Below are Fermi velocity and mean nearest-neighbour distance of 19 crystals that contain copper. All values were calculated with PBE using CP2K.

```
crystal    structure  mean Fermi velocity (×10⁵ m/s)  mean nearest-neighbour distance (Å)
YInCu2       Heusler                            6.85                                2.889
ZrHfCu          I4mm                            3.92                                2.845
ScCu       CsCl type                            4.85                                2.823
Al3Cu           Cmmm                           10.54                                2.750
Cu2AgAu         Pmm2                            9.23                                2.738
CuPt3           Pmmm                            2.63                                2.719
Ti2CuAu         P4mm                            3.78                                2.701
Al3Cu           C2/m                           10.97                                2.700
ScCu2         I4/mmm                            5.02                                2.700
Al2Cu         I4/mmm                           11.54                                2.642
AlCuAg          Pmmm                            9.16                                2.622
NbNiCu2        F-43m                            2.52                                2.585
ZnCu       CsCl type                           12.84                                2.575
AlNiCuW         P4mm                            4.37                                2.542
InCuSe2          R3m                            2.90                                2.512
CuS        rock salt                            7.54                                2.449
AlCoCu          Pmmm                            4.48                                2.402
CuSe     zinc blende                            5.08                                2.390
CuS      zinc blende                            4.78                                2.263
```

The Fermi velocity ranges from 2.52 ×10⁵ m/s for NbNiCu2 to 12.84 ×10⁵ m/s for ZnCu. The mean nearest-neighbour distance and the Fermi velocity do not follow each other in any clear way here.